This table gives bulk modulus and band gap for 6 crystals of space group P2_1, all values calculated with PBEsol in VASP. Calculated with PBEsol, band gaps usually fall below the measured values.

| crystal | bulk modulus (GPa) | band gap (eV) |
|---|---|---|
| CoIrSiGe | 225.61 | 0.00 |
| Ru2SiGe | 212.50 | 0.15 |
| GaRu2P | 198.34 | 0.00 |
| AlGaInN3 | 173.98 | 1.67 |
| YTaO4 | 168.30 | 3.06 |
| NbInS2O2 | 71.99 | 1.51 |

In most cases the band gap is smaller where the bulk modulus is higher. Ru2SiGe departs from this: its bulk modulus is higher than that of GaRu2P (212.50 GPa against 198.34 GPa), yet its band gap is larger (0.15 eV against 0.00 eV).